Below are the mean nearest-neighbour distance and surface energy of 13 films with (110) faces. They were calculated, not measured. The method was PET-MAD-S 1.6, and the program was UPET 0.3.1.

| crystal | crystal structure | film | mean nearest-neighbour distance (Å) | surface energy (J/m²) |
|---|---|---|---|---|
| Sn4PbTe5(110) | I4/mmm | 9.7 Å | 3.11 | 0.3 |
| CdTe(110) | zinc blende | 18.4 Å | 2.81 | 0.3 |
| K3Sb(110) | Fm-3m | 8.9 Å | 3.49 | 0.3 |
| BaTe(110) | rock salt | 4.9 Å | 3.32 | 0.5 |
| Cd2CuAuPb2(110) | F222 | 7.1 Å | 2.71 | 0.6 |
| CaHfZnIr(110) | F-43m | 4.7 Å | 2.67 | 0.8 |
| AlAs(110) | zinc blende | 8.0 Å | 2.43 | 0.8 |
| BeSnAs2(110) | I-42d | 15.8 Å | 2.35 | 0.8 |
| MgCuSn(110) | half-Heusler | 11.0 Å | 2.64 | 1.1 |
| GeO2(110) | rutile | 9.4 Å | 1.84 | 1.2 |
| InN(110) | zinc blende | 10.6 Å | 2.12 | 1.5 |
| TiNbSi4(110) | F222 | 6.2 Å | 2.46 | 2.6 |
| ZrN(110) | rock salt | 9.7 Å | 2.23 | 2.8 |

The mean surface energy is 0.4 J/m² for the 3 crystals that contain tellurium. For the rest it is 1.2 J/m². Crystals with a higher surface energy mostly have a smaller mean nearest-neighbour distance. An exception appears with BaTe(110) and CdTe(110). With 0.5 J/m², BaTe(110) has the higher surface energy, while CdTe(110) has 0.3 J/m². The mean nearest-neighbour distance of BaTe(110), 3.32 Å, is larger than the 2.81 Å of CdTe(110).